Calculated density and maximum zone-centre phonon frequency without LO shift for crystals of space group C2/m

The table below lists the density and maximum zone-centre phonon frequency without LO shift of 9 crystals of space group C2/m, all calculated with MACE-MPA-0 in MACE.

| crystal | density (g/cm³) | max. phonon at Γ, no LO shift (cm⁻¹) |
|---|---|---|
| Hf2Al2O7 | 6.197 | 881 |
| Cd3CuO4 | 7.545 | 440 |
| MnCo2Ni3 | 8.527 | 253 |
| Co3Bi2Te2 | 8.809 | 246 |
| TaInN2O | 9.095 | 806 |
| Bi4TeSeO4 | 9.272 | 412 |
| Mn3Ni8Pt | 9.613 | 283 |
| CoRu | 10.760 | 222 |
| HfNb | 11.167 | 159 |

As a rule, though with exceptions, the density is lower where the maximum zone-centre phonon frequency without LO shift is higher. This does not hold for TaInN2O and MnCo2Ni3, though: the maximum zone-centre phonon frequency without LO shift of TaInN2O is higher (806 cm⁻¹ compared with 253 cm⁻¹), yet its density is higher than that of MnCo2Ni3 (9.095 g/cm³ compared with 8.527 g/cm³). Bi4TeSeO4 and Co3Bi2Te2 are another exception: Bi4TeSeO4 has the higher maximum zone-centre phonon frequency without LO shift (412 cm⁻¹ against 246 cm⁻¹), yet its density is higher (9.272 g/cm³ against 8.809 g/cm³). Mean maximum zone-centre phonon frequency without LO shift: 635 cm⁻¹ for the 4 crystals that contain oxygen, 233 cm⁻¹ for all others. The maximum zone-centre phonon frequency without LO shift runs from 159 cm⁻¹ for HfNb up to 881 cm⁻¹ for Hf2Al2O7.